For 9 crystals that contain copper, we calculated the density of states near the Fermi level, bulk modulus and longitudinal speed of sound. The calculations used PBEsol and were carried out in the unnamed plane-wave code.

```json
[
  {"crystal": "GaCuTe2", "structure": "R3m", "DOS within 0.2 eV of the Fermi level (states/eV per atom)": 0.2, "bulk modulus (GPa)": 54.49, "longitudinal speed of sound (km/s)": 3.7},
  {"crystal": "Cu2AgAsSe4", "structure": "I-42m", "DOS within 0.2 eV of the Fermi level (states/eV per atom)": 0.2, "bulk modulus (GPa)": 67.29, "longitudinal speed of sound (km/s)": 4.0},
  {"crystal": "GaCuTe2", "structure": "I4_1/amd", "DOS within 0.2 eV of the Fermi level (states/eV per atom)": 0.5, "bulk modulus (GPa)": 70.36, "longitudinal speed of sound (km/s)": 3.9},
  {"crystal": "InCuSn", "structure": "half-Heusler", "DOS within 0.2 eV of the Fermi level (states/eV per atom)": 0.4, "bulk modulus (GPa)": 72.75, "longitudinal speed of sound (km/s)": 3.7},
  {"crystal": "Ti5Cu3", "structure": "P4/mmm", "DOS within 0.2 eV of the Fermi level (states/eV per atom)": 0.8, "bulk modulus (GPa)": 137.49, "longitudinal speed of sound (km/s)": 5.8},
  {"crystal": "TiCu2Ag", "structure": "I-4m2", "DOS within 0.2 eV of the Fermi level (states/eV per atom)": 0.8, "bulk modulus (GPa)": 147.30, "longitudinal speed of sound (km/s)": 4.9},
  {"crystal": "Al3CoNiCu", "structure": "Amm2", "DOS within 0.2 eV of the Fermi level (states/eV per atom)": 0.5, "bulk modulus (GPa)": 148.16, "longitudinal speed of sound (km/s)": 6.3},
  {"crystal": "Nb3Cu2", "structure": "I4/mmm", "DOS within 0.2 eV of the Fermi level (states/eV per atom)": 0.6, "bulk modulus (GPa)": 177.43, "longitudinal speed of sound (km/s)": 5.4},
  {"crystal": "Al4CuRh5", "structure": "P4/mmm", "DOS within 0.2 eV of the Fermi level (states/eV per atom)": 0.3, "bulk modulus (GPa)": 212.50, "longitudinal speed of sound (km/s)": 6.4}
]
```

Look down the table, and a pattern appears. A higher bulk modulus generally goes with a higher longitudinal speed of sound. The tendency does not hold for InCuSn and Cu2AgAsSe4. Of the two, InCuSn has the higher bulk modulus, at 72.75 GPa compared with 67.29 GPa. But its longitudinal speed of sound of 3.7 km/s is lower than the 4.0 km/s of Cu2AgAsSe4. Take TiCu2Ag and Al3CoNiCu. Their bulk modulus is almost equal, at 147.30 GPa and 148.16 GPa. Yet the longitudinal speed of sound is 4.9 km/s for one and 6.3 km/s for the other. At the top of the bulk modulus scale sits Al4CuRh5, with 212.50 GPa. At the bottom sits GaCuTe2 (R3m), with 54.49 GPa.